Computed values: lattice thermal conductivity at 300 K, elastic constant C44, elastic constant C12 and minimum optical phonon frequency of crystals that contain potassium

The table below lists the lattice thermal conductivity at 300 K, elastic constant C44, elastic constant C12 and minimum optical phonon frequency of 11 crystals that contain potassium, all calculated with PET-OMAD-S in UPET 0.3.1.

| crystal | structure | lattice thermal conductivity at 300 K (W/(m K)) | C44 (GPa) | C12 (GPa) | min. optical phonon at Γ (cm⁻¹) |
|---|---|---|---|---|---|
| K2PdC2 | P-3m1 | 5.50 | 5 | 17.6 | 49 |
| K4HgP2 | R-3m | 0.93 | 5 | 11.0 | 49 |
| K4ZnP2 | R-3m | 1.03 | 5 | 11.2 | 50 |
| KLiMgTe2 | I-4m2 | 0.86 | 3 | 7.7 | 60 |
| KInSe2 | I4/mcm | 1.65 | 9 | 10.3 | 62 |
| KLiTe | P4/nmm | 1.88 | 11 | 8.0 | 67 |
| KLiZnTe2 | I-4m2 | 1.10 | 6 | 7.0 | 70 |
| KBiS2 | R-3m | 2.03 | 26 | 21.1 | 73 |
| KLaS2 | R-3m | 1.84 | 20 | 24.2 | 91 |
| KYS2 | R-3m | 4.63 | 27 | 22.8 | 102 |
| KMgF3 | cubic perovskite | 5.67 | 44 | 39.3 | 139 |

As a general pattern, the lattice thermal conductivity at 300 K tends to be higher where the elastic constant C44 is higher. Some crystals may not follow it. Exceptions do occur, such as KLaS2 compared with K2PdC2. With 20 GPa against 5 GPa, KLaS2 has the higher elastic constant C44, but its lattice thermal conductivity at 300 K (1.84 W/(m K)) is lower than that of K2PdC2 (5.50 W/(m K)). Looking down the column, KMgF3 has the highest lattice thermal conductivity at 300 K in the table (5.67 W/(m K)), while KLiMgTe2 has the lowest (0.86 W/(m K)). Here is another way to group the data. Taking only the 3 crystals that contain tellurium, the mean lattice thermal conductivity at 300 K is 1.28 W/(m K). All the others give 2.91 W/(m K).